**Elastic constant C11, minimum optical phonon frequency and mean nearest-neighbour distance for a set of crystals that contain niobium**

This table holds the elastic constant C11, minimum optical phonon frequency and mean nearest-neighbour distance that I calculated for 14 crystals that contain niobium. The calculations were done with PET-OMat-S in UPET.

\begin{tabular}{lrrr}
\hline
crystal & C11 (GPa) & min. optical phonon at Γ (cm⁻¹) & mean nearest-neighbour distance (Å) \\
\hline
Nb3W (P4/mmm) & 223.9 & 134.3 & 2.8405 \\
Nb8Cr (I4/mmm) & 235.2 & 99.5 & 2.7862 \\
Ti2NbAl12Mo (P4/mmm) & 187.7 & 81.2 & 2.7079 \\
TiNbAl3Co3 (P-4m2) & 185.3 & 104.0 & 2.6442 \\
NbMn (R-3m) & 257.5 & 149.1 & 2.6007 \\
NbAlCoNi (P4mm) & 267.9 & 153.4 & 2.5141 \\
TaNb2C3 (P-6m2) & 426.4 & 92.1 & 2.2745 \\
Nb4MoCN4 (R3m) & 307.4 & 78.9 & 2.1892 \\
HfNb5CN5 (P4mm) & 459.1 & 27.8 & 2.1856 \\
Ta2Nb3CN4 (I4/mmm) & 487.5 & 58.1 & 2.1853 \\
NbVC (P3m1) & 375.8 & 183.9 & 2.1001 \\
TaNbO4 (P-42\_1m) & 285.4 & 107.9 & 2.0137 \\
NbWSi2C4 (P3m1) & 325.1 & 79.0 & 1.9485 \\
NbSi2C3 (P3m1) & 372.3 & 125.2 & 1.9411 \\
\hline
\end{tabular}

Of all the crystals, Nb3W has the largest mean nearest-neighbour distance, at 2.8405 Å, and NbSi2C3 has the smallest, at 1.9411 Å. In most cases a higher elastic constant C11 goes along with a smaller mean nearest-neighbour distance. TaNb2C3 and TaNbO4 are an exception. TaNb2C3 has the higher elastic constant C11 (426.4 GPa against 285.4 GPa). Yet its mean nearest-neighbour distance is larger, at 2.2745 Å against 2.0137 Å. Calculations of this kind say nothing about whether each of these crystals can be made, and some exist only on paper.